**Calculated distance to the site's neighbours and density of states near the Fermi level of point defects in crystals that contain germanium**

For each of 8 point defects in crystals that contain germanium, the table gives distance to the site's neighbours and density of states near the Fermi level. Values are results of PBE calculations carried out with GPAW.

| crystal | crystal structure | defect | mean distance to neighbours (Å) | DOS within 0.4 eV of the Fermi level (states/eV per atom) |
|---|---|---|---|---|
| NiPdGe | P4/nmm | 12.5% Fe | 2.84 | 0.32 |
| Mo3Ge | Pm-3n | Sn-doped, cell of 32 atoms | 2.84 | 0.53 |
| Pt3IrSi2Ge2 | Pm | 25% As | 2.72 | 0.30 |
| MoSiGe | I4mm | 11.1% Cu | 2.66 | 0.33 |
| LaCrGe3 | P6_3/mmc | 16.7% Ni | 2.49 | 0.45 |
| Ge | Ia-3 | Si-doped, cell of 32 atoms | 2.46 | 0.21 |
| GePb3C2 | P3m1 | 25% B | 2.37 | 0.27 |
| SiGePbC | R3m | 25% P | 2.24 | 0.19 |

At the upper end of the density of states near the Fermi level range is Sn-doped Mo3Ge with 0.53 states/eV per atom. At the lower end is SiGePbC with 25% P with 0.19 states/eV per atom. There is a tendency for the distance to the site's neighbours to be larger in crystals whose density of states near the Fermi level is higher, with some exceptions. LaCrGe3 with 16.7% Ni and NiPdGe with 12.5% Fe do not follow this tendency. LaCrGe3 with 16.7% Ni has the higher density of states near the Fermi level (0.45 states/eV per atom against 0.32 states/eV per atom), but its distance to the site's neighbours (2.49 Å) is smaller than that of NiPdGe with 12.5% Fe (2.84 Å).